Computed mean nearest-neighbour distance, elastic constant C13, elastic constant C12 and density of selected crystals that contain phosphorus

The table lists the mean nearest-neighbour distance, elastic constant C13, elastic constant C12 and density of 16 crystals that contain phosphorus, calculated with CHGNet 0.3.0 in the chgnet package.

| crystal | mean nearest-neighbour distance (Å) | C13 (GPa) | C12 (GPa) | density (g/cm³) |
|---|---|---|---|---|
| InNi2PO6 (R3) | 1.844 | 124 | 159.7 | 5.9 |
| NiSnPF (P4/mmm) | 2.231 | 64 | 52.5 | 5.6 |
| CoSnPF (P4/mmm) | 2.271 | 43 | 31.8 | 5.5 |
| MgBe2P2 (P-3m1) | 2.302 | -7 | -11.1 | 2.4 |
| GaP (R-3m) | 2.360 | 43 | 49.0 | 4.0 |
| ZnSnPF (P4/mmm) | 2.365 | 41 | 77.2 | 5.1 |
| ZnGeP2 (I-42d) | 2.371 | 52 | 59.0 | 4.0 |
| GaP (wurtzite) | 2.381 | 73 | 72.1 | 4.0 |
| GaAlP2 (P-4m2) | 2.384 | 66 | 54.6 | 3.2 |
| AlP (wurtzite) | 2.385 | 70 | 83.6 | 2.3 |
| AlInP2 (P3m1) | 2.424 | 53 | 63.8 | 3.7 |
| ZnSnP2 (I-42d) | 2.432 | 55 | 54.2 | 4.4 |
| WP (WC type) | 2.461 | 206 | 153.9 | 12.3 |
| NbP (I4_1md) | 2.552 | 137 | 134.9 | 6.4 |
| BaCd2P2 (P-3m1) | 2.812 | 26 | 31.8 | 5.3 |
| Na3P (P6_3/mmc) | 2.883 | 15 | 28.2 | 1.8 |

A higher elastic constant C12 usually goes together with a higher elastic constant C13 in this table. One exception is ZnSnPF. Its elastic constant C12 is higher than that of NiSnPF (77.2 GPa against 52.5 GPa), but its elastic constant C13, 41 GPa, is lower than that of NiSnPF, 64 GPa. The elastic constant C13 is highest for WP (206 GPa) and lowest for MgBe2P2 (-7 GPa).